Survey of point defects in crystals that contain gallium with respect to maximum gap near the Fermi level and maximum atomic spin moment

Calculations with PBEsol in the unnamed code were carried out for 20 point defects in crystals that contain gallium. The table gives the resulting maximum gap near the Fermi level and maximum atomic spin moment.

| crystal | crystal structure | defect | max. gap near the Fermi level (eV) | max. spin moment of an atom (μB) |
|---|---|---|---|---|
| Al3GaO6 | Cm | middle pair of N dopants, cell of 30 atoms | 2.31 | 0.570 |
| YGaO3 | P6_3cm | Zn-doped, cell of 30 atoms | 2.84 | 0.153 |
| MgGa2GeN4 | I-4 | Zn-doped, cell of 40 atoms | 1.75 | 0.113 |
| InGaZnO4 | R3m | N-doped, cell of 28 atoms | 1.01 | 0.385 |
| Ga2TeSe2 | I4_1md | Sb-doped, cell of 30 atoms | 0.86 | 0.341 |
| Al6GaP7 | Cm | Ti-doped, cell of 42 atoms | 1.19 | 0.622 |
| GaInF6 | R-3 | Cd-doped, cell of 32 atoms | 4.13 | 0.165 |
| GaN | zinc blende | V-doped, cell of 32 atoms | 1.97 | 1.434 |
| AlGaP2Se8 | C2 | 6.25% Cl | 0.45 | 0.156 |
| Al4Ga3AsP6 | R3m | Al vacancy (site 4 of 4), cell of 41 atoms | 0.85 | 0.293 |
| Al2GaN3 | Cmc2_1 | N vacancy (site 3 of 3), cell of 47 atoms | 2.50 | 0.038 |
| Al4GaInN6 | Cm | C-doped, cell of 48 atoms | 2.00 | 0.325 |
| Ga2O3 | C2/m | Be-doped, cell of 40 atoms | 2.31 | 0.159 |
| GaIn3P4 | Amm2 | Ti-doped, cell of 32 atoms | 0.83 | 0.553 |
| AlGa2InO6 | Cm | Ga vacancy (site 2 of 2), cell of 29 atoms | 2.00 | 0.546 |
| AlGa3O6 | Cm | 4.17% N | 2.04 | 0.441 |
| ScAl2GaN4 | Pm | H interstitial, +3% biaxial strain in the (010) plane, cell of 33 atoms | 2.29 | 0.193 |
| ZnGa2O4 | spinel | Ni-doped, cell of 28 atoms | 0.47 | 1.514 |
| GaInO3 | R3 | 25% Zn | 1.74 | 0.134 |
| Sc5GaN6 | P-3m1 | Sc vacancy (site 3 of 3), cell of 47 atoms | 0.57 | 0.101 |

For the crystals listed, the maximum gap near the Fermi level gives no reliable indication of the maximum atomic spin moment. Of the crystals in the table, Ni-doped ZnGa2O4 has the largest maximum atomic spin moment at 1.514 μB, and the N vacancy in Al2GaN3 the smallest at 0.038 μB.